Table of band gap and ionisation energy for sheets that contain selenium

For 13 sheets that contain selenium, the band gap and ionisation energy were calculated with HSE06 using VASP, and the results are collected in the table below. All structures were first relaxed with rev-vdW-DF2 and then used unchanged in the calculations.

\begin{tabular}{lrrr}
\hline
crystal & form & band gap (eV) & ionisation energy (eV) \\
\hline
Mo2SeS3 & 2 layers & 1.9 & 6.13 \\
GeSe & 5 layers & 1.3 & 4.84 \\
Sn2TeSe & single layer & 0.7 & 4.16 \\
Sb4Te3Se3 & single layer & 1.0 & 5.42 \\
Ge3SnSe4 & 2 layers & 1.3 & 4.89 \\
Sc2Ge2Se5 & single layer & 1.4 & 6.09 \\
SnSe & 2 layers & 1.3 & 4.69 \\
CdPSe3 & 2 layers & 2.2 & 6.29 \\
Ti2Tl2AsPSe10 & 2 layers & 1.6 & 6.10 \\
Ge2BiSbSe5 & parallel, Se over Se & 0.9 & 5.54 \\
Sb2Te2Se & single layer & 0.9 & 5.42 \\
WSe2 & 2 layers & 1.9 & 5.43 \\
Ge2TeSe & single layer & 0.9 & 4.40 \\
\hline
\end{tabular}

The ionisation energy ranges from 4.16 eV for Sn2TeSe to 6.29 eV for CdPSe3. Crystals with a larger band gap generally have a higher ionisation energy as well, although the trend is not without exceptions. GeSe and Ge2BiSbSe5 go against this tendency. GeSe has the larger band gap (1.3 eV against 0.9 eV), yet its ionisation energy is lower (4.84 eV against 5.54 eV). For the 3 entries that contain tin, the mean ionisation energy comes to 4.58 eV. For all other entries it is 5.57 eV.